# Calculated minimum optical phonon frequency and density of crystals of space group Cmmm

Below are 8 crystals of space group Cmmm with their minimum optical phonon frequency and density. The values come from calculations with PBE+D3(BJ), run in VASP 6.6.1.

```
crystal  min. optical phonon at Γ (cm⁻¹)  density (g/cm³)
GeSnO4                            108.66             6.40
TiBr2F2                            47.09             3.32
AlCuF4                            -28.14             3.80
AlAuBr4                           -36.21             5.48
AlCuBr4                           -50.12             4.63
LiAlBr4                           -56.28             3.99
LiGaBr4                           -63.03             4.37
TaPF8                            -240.86             3.87
```

No clear tendency connects the minimum optical phonon frequency with the density in these crystals. The density ranges from 3.32 g/cm³ for TiBr2F2 to 6.40 g/cm³ for GeSnO4.

If a phonon frequency in the table is negative, read it as imaginary. This means the structure is not stable in this form.